This table holds calculated values of the volume per atom and minimum direct gap for 13 crystals of two elements, obtained with AM05 in ABINIT 10.8.3.

| crystal | structure | volume per atom (Å³) | minimum direct gap (eV) |
|---|---|---|---|
| CsBr | rock salt | 49.3 | 4.4 |
| TlCl | rock salt | 33.3 | 2.4 |
| ZnTe | wurtzite | 28.2 | 1.3 |
| SiSn | wurtzite | 27.0 | 0.2 |
| NaCl | rock salt | 23.0 | 5.0 |
| BaO | rock salt | 21.1 | 2.0 |
| BaO2 | I4/mmm | 16.6 | 2.1 |
| SnF2 | fluorite | 16.5 | 3.4 |
| HfC | zinc blende | 15.6 | 0.2 |
| CdF2 | fluorite | 13.2 | 3.5 |
| SnO2 | rutile | 12.2 | 1.0 |
| HfO2 | P4_2/nmc | 10.8 | 4.7 |
| BeO | wurtzite | 6.9 | 7.6 |

The volume per atom ranges from 6.9 Å³ for BeO to 49.3 Å³ for CsBr. Across the table, the volume per atom gives no clear indication of the minimum direct gap. Splitting the table, we find a mean volume per atom of 13.5 Å³ for the 5 crystals that contain oxygen and of 25.8 Å³ for the rest.